Listed here are 19 crystals of space group P4/mmm with their volume per atom and density, calculated with optB88-vdW in SIESTA.

| crystal | volume per atom (Å³) | density (g/cm³) |
|---|---|---|
| KNaF2 | 16.44 | 2.527 |
| Mg4SiSn | 23.99 | 2.815 |
| Rb2Zr2O5 | 16.92 | 4.725 |
| NiRuSi4 | 14.72 | 5.116 |
| KLaZr2O6 | 14.27 | 5.310 |
| Mg2ZnCdO4 | 11.02 | 5.471 |
| Sr2TiRuO6 | 12.21 | 5.713 |
| Cu4As2S | 17.47 | 5.922 |
| Sr2TiBiO6 | 14.45 | 6.070 |
| Zr2SN | 15.20 | 6.241 |
| ZrTiN2 | 11.07 | 6.266 |
| SrZrCo2O6 | 10.36 | 6.292 |
| Sr2HfSnO6 | 14.06 | 6.715 |
| CoIrSi4 | 14.60 | 6.893 |
| BaTi2PbO6 | 12.74 | 6.990 |
| CaHgSn2 | 25.97 | 7.642 |
| Mn2FeNi | 11.74 | 7.933 |
| PbBi | 33.12 | 10.433 |
| PtRu | 14.80 | 16.617 |

We find no clear link between the volume per atom and the density here. The density in g/cm³ is 1.6605 times the mean atomic mass in u divided by the volume per atom in Å³. PtRu has the highest density, at 16.617 g/cm³, and KNaF2 the lowest, at 2.527 g/cm³. The calculations say nothing about whether each of these crystals can be made. Some are known only on paper.